# Table of mean nearest-neighbour distance and surface energy for films that contain barium

Below are the mean nearest-neighbour distance and surface energy of 9 films that contain barium. These were computed, not measured. We used SevenNet-l3i5+D3(BJ) as run in SevenNet 0.13.0.

```
crystal          crystal structure    film  mean nearest-neighbour distance (Å)  surface energy (J/m²)
BaTa2O6(100)                  Pbam   6.1 Å                                2.000                    1.0
Ba2LaNbO6(010)                C2/m   9.2 Å                                2.177                    1.3
BaScIO2(100)                  Cmcm  12.1 Å                                2.393                    1.0
BaLa2HfO6(001)              P2_1/c  13.1 Å                                2.188                    1.2
BaLiTeF(100)                P4/nmm   8.9 Å                                2.611                    0.7
BaCd2As2(10-11)              P-3m1  13.9 Å                                2.820                    0.8
Ba2PbO4(001)                I4/mmm  20.1 Å                                2.320                    0.7
Ba2PCl(11-20)                 R-3m   9.2 Å                                3.084                    0.6
BaAgBi(11-20)             P6_3/mmc   9.8 Å                                3.039                    0.7
```

Ba2LaNbO6(010) had the highest surface energy in the table, 1.3 J/m². Ba2PCl(11-20) had the lowest, 0.6 J/m². A larger mean nearest-neighbour distance generally went with a lower surface energy. This was a tendency, not a strict rule. BaCd2As2(10-11) went against this. Its mean nearest-neighbour distance was larger than that of Ba2PbO4(001) (2.820 Å against 2.320 Å). Yet its surface energy was higher: 0.8 J/m² against 0.7 J/m². The 5 crystals that contain oxygen had a mean surface energy of 1.0 J/m². The others averaged 0.7 J/m².